For 19 crystals that contain boron, the estimated Vickers hardness, minimum optical phonon frequency, mean nearest-neighbour distance and longitudinal speed of sound listed in the table are results of calculations carried out with UPET at the PET-MAD-S 1.6 level.

```
crystal     structure  estimated Vickers hardness (GPa)  min. optical phonon at Γ (cm⁻¹)  mean nearest-neighbour distance (Å)  longitudinal speed of sound (km/s)
InBSbAs            Pm                                 5                             42.0                                 2.33                                4.37
Al2InBAs4        P3m1                                 6                             45.1                                 2.35                                5.27
In3BAs2P2          Cm                                 4                             47.5                                 2.31                                4.54
GaB6Sb2As5        R3m                                13                             49.1                                 2.11                                6.37
Al2GaBSb4          Cm                                 6                             55.4                                 2.48                                4.70
InB2Sb3          Imm2                                 7                             64.6                                 2.38                                4.69
Ga2BP3           P3m1                                10                             81.6                                 2.16                                6.98
GaBSbP           P3m1                                 9                             84.4                                 2.15                                5.78
Ga5BP6             Cm                                 9                             91.3                                 2.19                                6.46
Al2BAsP2         P3m1                                 9                            101.8                                 2.19                                7.55
Ga2BP3           Imm2                                11                            114.6                                 2.11                                7.02
AlGaBP3          Imm2                                10                            121.8                                 2.20                                7.74
B4SbAsP2         Pmm2                                19                            134.8                                 2.03                                8.15
B5SbP4           Imm2                                21                            146.3                                 1.98                                9.40
GaB2P3          I-4m2                                16                            159.3                                 2.06                                8.74
B6AsP5             Cm                                23                            160.2                                 1.97                               10.37
BP           wurtzite                                24                            228.8                                 1.96                               11.32
AlB2PN2         I-4m2                                24                            290.1                                 1.78                               11.52
B8PN7              Cm                                48                            304.9                                 1.58                               14.80
```

The longitudinal speed of sound spans the range from 4.37 km/s for InBSbAs to 14.80 km/s for B8PN7. In most of these crystals a higher longitudinal speed of sound is matched by a higher minimum optical phonon frequency, although this holds as a tendency rather than a rule. One pair that goes against it is Al2InBAs4 and InB2Sb3. Although Al2InBAs4 has the higher longitudinal speed of sound, 5.27 km/s compared with 4.69 km/s, its minimum optical phonon frequency of 45.1 cm⁻¹ is lower than the 64.6 cm⁻¹ of InB2Sb3.